The table below lists 8 single layers with their band gap, electron affinity and mean nearest-neighbour distance, all calculated with PBEsol+D3(BJ) in GPAW.

```
crystal   band gap (eV)  electron affinity (eV)  mean nearest-neighbour distance (Å)
P                  0.51                    4.29                                 2.22
BAs                0.74                    4.22                                 1.94
BP                 0.85                    4.30                                 1.85
Sn3Se2S4           1.23                    5.15                                 2.58
GaSe               2.30                    3.61                                 2.44
CdI2               2.38                    3.77                                 2.95
CdCl2              4.02                    3.83                                 2.61
BN                 4.65                    1.24                                 1.44
```

BN sits at the low end with an electron affinity of 1.24 eV, and Sn3Se2S4 at the high end with 5.15 eV. There is a tendency for the electron affinity to be smaller where the band gap is larger. Sn3Se2S4 has a larger band gap than P (1.23 eV vs. 0.51 eV), yet the electron affinity of Sn3Se2S4 is larger: 5.15 eV vs. 4.29 eV.